r2SCAN+D3(BJ)-ATM calculations in the unnamed code give the formation energy, volume per atom and band gap shown below for 10 crystals of three elements. The column of mean atomic mass needs no calculation, since the formula fixes it.

```
crystal	structure	formation energy (eV/atom)	volume per atom (Å³)	band gap (eV)	mean atomic mass (u)
BaZrO3	I4/mcm	-3.642	14.78	3.76	55.3
YNbO4	P-4m2	-3.247	11.38	2.09	41.0
ScGaO3	R3c	-2.959	10.53	4.74	32.5
CuScO2	P6_3/mmc	-2.614	12.61	2.57	35.1
Zr2S3O	Pmc2_1	-2.204	15.88	0.17	49.1
MgSnO2	P4_2mc	-1.909	16.98	1.27	43.8
Zr4C3O	R-3m	-1.562	12.83	0.00	52.1
ZnSn3O4	P-1	-1.341	17.12	1.20	60.7
Ga7AsP6	Cm	-0.509	20.37	1.76	53.5
W2MoSi6	C222	-0.358	13.21	0.00	70.2
```

Values of formation energy run from -3.642 eV/atom (BaZrO3) up to -0.358 eV/atom (W2MoSi6). Where the band gap is larger, the formation energy is usually lower. Compared with Zr2S3O, Ga7AsP6 has a larger band gap (1.76 eV, 0.17 eV) and still a higher formation energy (-0.509 eV/atom, -2.204 eV/atom).